Calculated band gap and mean nearest-neighbour distance of single layers

For 13 single layers, the band gap and mean nearest-neighbour distance listed here were calculated with TPSS, using VASP.

```
crystal	band gap (eV)	mean nearest-neighbour distance (Å)
NiCl2	1.507	2.40
Sb2Te3	0.759	3.04
NiI2	0.558	2.74
BN	4.814	1.45
Sb2Se3	0.604	2.85
TiO2	2.787	1.98
Sb2S3	0.751	2.72
NiBr2	1.096	2.55
BiSbTe3	0.824	3.07
WMoTe3Se	1.168	2.64
Si	0.000	2.25
AlB3N4	4.253	1.50
AlN	3.117	1.80
```

In general, a larger mean nearest-neighbour distance goes with a smaller band gap, though not in every case. An exception appears with BiSbTe3 and Si. Although BiSbTe3 has the larger mean nearest-neighbour distance (3.07 Å against 2.25 Å), its band gap of 0.824 eV is larger than the 0.000 eV of Si. The mean nearest-neighbour distance ranges from 1.45 Å for BN to 3.07 Å for BiSbTe3.